The table lists the minimum direct gaps of 11 crystals of three elements, calculated with HSE06@PBE in GPAW. The structures used here come from an earlier relaxation with PBE. Unlike the other columns, the mean atomic mass comes from the formula alone and was not calculated.

```
crystal	structure	mean atomic mass (u)	minimum direct gap (eV)
Cs4PbI6	R-3c	136.39	4.2
Y2ZnSe4	I-42m	79.87	2.8
LuTaO4	C2/c	69.99	6.1
ZrWO5	I4mm	50.72	3.2
MgSnO2	Ama2	43.75	2.2
LaAlO3	P6_3/mmc	42.78	4.9
ZrGeO3	P4mm	42.37	3.6
Y3AlO6	Cm	38.97	5.0
MgZnS2	P3m1	38.45	3.5
InBN2	I-42d	38.41	2.9
Mg3ZnO4	C2/m	25.29	5.2
```

The minimum direct gap ranges from 2.2 eV for MgSnO2 to 6.1 eV for LuTaO4. Sorting the crystals by minimum direct gap leaves the mean atomic mass without any clear order, so the two appear unrelated in this set.